Substitution energy and density of states near the Fermi level across a set of aluminium-doped crystals

In GPAW, with LDA, the substitution energy and density of states near the Fermi level were calculated for 7 aluminium-doped crystals, and the table reports the results.

<table>
<tr><th>crystal</th><th>crystal structure</th><th>defect</th><th>substitution energy (eV)</th><th>DOS within 0.4 eV of the Fermi level (states/eV per atom)</th></tr>
<tr><td>MgB2</td><td>P6/mmm</td><td>Al-doped, cell of 24 atoms</td><td>2.703</td><td>0.231</td></tr>
<tr><td>Y2Ti2SiGe</td><td>P4mm</td><td>Al-doped, cell of 24 atoms</td><td>1.791</td><td>1.117</td></tr>
<tr><td>In</td><td>I4/mmm</td><td>Al-doped, cell of 27 atoms</td><td>0.424</td><td>0.422</td></tr>
<tr><td>Si6Ge5C</td><td>Cm</td><td>Al-doped, cell of 36 atoms</td><td>0.297</td><td>0.117</td></tr>
<tr><td>YTi2Ga4</td><td>I4/mmm</td><td>Al-doped, cell of 28 atoms</td><td>0.272</td><td>0.783</td></tr>
<tr><td>AgAu2Sn</td><td>P-6m2</td><td>Al-doped, cell of 32 atoms</td><td>−0.307</td><td>0.427</td></tr>
<tr><td>Ge3C</td><td>R3m</td><td>Al-doped, cell of 28 atoms</td><td>−1.701</td><td>0.140</td></tr>
</table>

At 1.117 states/eV per atom, the density of states near the Fermi level of Al-doped Y2Ti2SiGe is the highest in the set. That of Al-doped Si6Ge5C, 0.117 states/eV per atom, is the lowest. The substitution energy gives no clear indication of the density of states near the Fermi level here.

The defects are neutral, and their energies are for atoms exchanged with the pure elements.